Here we have 7 crystals of space group Imm2 that contain sulfur, and for each one the table lists the band gap and volume per atom, all calculated with revTPSS in VASP.

| crystal | band gap (eV) | volume per atom (Å³) |
|---|---|---|
| Hg3TeSeS | 0.00 | 30.6 |
| Cd3TeSeS | 0.68 | 29.8 |
| Zn2Hg2PbS5 | 1.06 | 24.4 |
| Zn2Hg2SnS5 | 0.73 | 23.5 |
| Zn2CdHg2S5 | 0.70 | 23.3 |
| Zn3TeSeS | 1.34 | 22.9 |
| MgZn2Hg2S5 | 1.14 | 22.7 |

If we look down the volume per atom column, Hg3TeSeS has the largest volume per atom, 30.6 Å³, while MgZn2Hg2S5 has the smallest volume per atom, 22.7 Å³. There's a trend here: go to a larger volume per atom and the band gap tends to be smaller. Take Zn2Hg2PbS5 and Zn2CdHg2S5, though. The volume per atom of Zn2Hg2PbS5 is larger, 24.4 Å³ to 23.3 Å³, but its band gap, at 1.06 eV, is larger than the 0.70 eV of Zn2CdHg2S5. Here the calculations say nothing about whether each crystal can be made. Some of them exist only on paper.